# Crystals that contain oxygen: density and volume per atom

UPET 0.3.1 calculations at the PET-MAD-S 1.6 level provide the density and volume per atom listed here for 8 crystals that contain oxygen. The mean atomic mass is not a calculated result but follows from the formula.

```
crystal           mean atomic mass (u)  density (g/cm³)  volume per atom (Å³)
RbCdH2I3O (Cc)                    74.6            4.034                30.701
LaFeAsO (P4/nmm)                  71.4            6.983                16.983
YBiO3 (P3m1)                      69.2            7.959                14.433
LuAgSb4O12 (P-1)                  53.4            6.454                13.748
BaZrB2O6 (R-3)                    34.6            4.379                13.126
MgZn2O3 (P3m1)                    33.8            4.763                11.798
CaOsO3 (I4/mcm)                   55.7            7.939                11.643
AlInO3 (R3c)                      38.0            6.187                10.188
```

With 7.959 g/cm³, YBiO3 has the highest density listed, while RbCdH2I3O has the lowest at 4.034 g/cm³. Mean atomic mass shows no clear dependence on density here.